### Table of maximum gap near the Fermi level and outward shift of the neighbours for silicon vacancies

This table holds calculated maximum gap near the Fermi level and outward shift of the neighbours for 7 silicon vacancies, obtained with r2SCAN+D3(BJ)-ATM in the unnamed code.

```
crystal,crystal structure,defect,max. gap near the Fermi level (eV),mean outward shift of neighbours (Å)
GaCuSiSe4,I-4,"Si vacancy, cell of 34 atoms",1.20,-0.48
SnSiO4,C222_1,"Si vacancy, cell of 23 atoms",1.21,-0.30
Zr2HfTiSi4O16,C2,"Si vacancy (site 1 of 3), cell of 23 atoms",1.63,0.15
Y2Si2O7,C2/m,"Si vacancy, cell of 32 atoms",3.34,0.17
MgSiO3,R3c,"Si vacancy, cell of 39 atoms",5.90,0.21
MgZnSi2N4,Pc,"Si vacancy (site 1 of 2), cell of 31 atoms",2.43,0.26
Si2GeN4,Imma,"Si vacancy (6-fold site), cell of 27 atoms",2.20,0.36
```

A larger maximum gap near the Fermi level tended to go with a larger outward shift of the neighbours. One exception was the Si vacancy in Y2Si2O7: its maximum gap near the Fermi level was larger than that of the Si vacancy in Si2GeN4 (3.34 eV against 2.20 eV), yet its outward shift of the neighbours was smaller (0.17 Å against 0.36 Å).